Films with (100) faces: work function, density of states near the Fermi level and surface energy

The table below lists the work function, density of states near the Fermi level and surface energy of 10 films with (100) faces, calculated with PBEsol in VASP 6.6.1.

```
crystal         crystal structure    film  work function (eV)  DOS within 0.2 eV of the Fermi level (states/eV per atom)  surface energy (J/m²)
In4CuAg(100)                 I422  10.1 Å                 4.1                                                        0.5                  0.708
Si2Ge3C(100)                 Imm2   7.2 Å                 4.7                                                        0.2                  1.001
CoSb2O6(100)             P4_2/mnm   4.7 Å                 6.3                                                        0.4                  1.248
LaCu2Ge2(100)              I4/mmm   6.3 Å                 4.0                                                        0.6                  1.496
Al3Cu3Ru4(100)               C2/m  21.8 Å                 4.1                                                        0.8                  1.543
MoP2(100)                    C2/m  11.1 Å                 4.7                                                        0.4                  1.723
ZrAg(100)                  P4/nmm   3.4 Å                 3.6                                                        1.2                  1.751
ThPd2Si2(100)              I4/mmm   4.2 Å                 4.3                                                        0.6                  1.784
CoRh(100)                    C2/m   8.3 Å                 5.2                                                        1.5                  2.363
FeCoNi(100)                  I4mm   3.7 Å                 4.4                                                        1.2                  2.743
```

At 1.5 states/eV per atom, the density of states near the Fermi level of CoRh(100) is the highest listed here. The lowest value, 0.2 states/eV per atom, is that of Si2Ge3C(100). Crystals with a higher density of states near the Fermi level mostly also have a higher surface energy. Not every pair follows the pattern. For LaCu2Ge2(100) and MoP2(100), the densities of states near the Fermi level are 0.6 states/eV per atom and 0.4 states/eV per atom, so LaCu2Ge2(100) has the higher density of states near the Fermi level, yet the surface energies are 1.496 J/m² and 1.723 J/m², and the surface energy of LaCu2Ge2(100) is the lower one. Among the 3 crystals that contain cobalt, the density of states near the Fermi level averages 1.0 states/eV per atom, while the others average 0.6 states/eV per atom.